Calculated longitudinal speed of sound and bulk modulus for crystals that contain gold

We calculated longitudinal speed of sound and bulk modulus for 7 crystals that contain gold with optB88-vdW in CP2K, and the results are collected in the table below. Unlike the other columns, mean atomic mass follows from the chemical formula alone.

| crystal | structure | longitudinal speed of sound (km/s) | bulk modulus (GPa) | mean atomic mass (u) |
|---|---|---|---|---|
| AuSnAs | C2 | 3.088 | 47.25 | 130 |
| CaCdAu2 | Heusler | 2.950 | 67.99 | 137 |
| LiAu2 | CdI2 type | 3.046 | 94.75 | 134 |
| Sc2AgAu | Heusler | 4.169 | 98.86 | 99 |
| AuSi | NiAs type | 3.457 | 99.71 | 113 |
| Ti3AuC | Pm-3m | 6.248 | 174.99 | 71 |
| AuPt | P4/mmm | 3.485 | 190.90 | 196 |

Of all the crystals listed, AuPt has the highest bulk modulus (190.90 GPa) and AuSnAs the lowest (47.25 GPa). In most cases a higher longitudinal speed of sound goes along with a higher bulk modulus.

AuSnAs and CaCdAu2 are a case where it does not hold. AuSnAs has 3.088 km/s for longitudinal speed of sound and CaCdAu2 has 2.950 km/s, yet the bulk modulus of AuSnAs is lower, at 47.25 GPa against 67.99 GPa. Although AuSi and AuPt nearly match in longitudinal speed of sound, at 3.457 km/s and 3.485 km/s, they are well apart in bulk modulus, at 99.71 GPa and 190.90 GPa.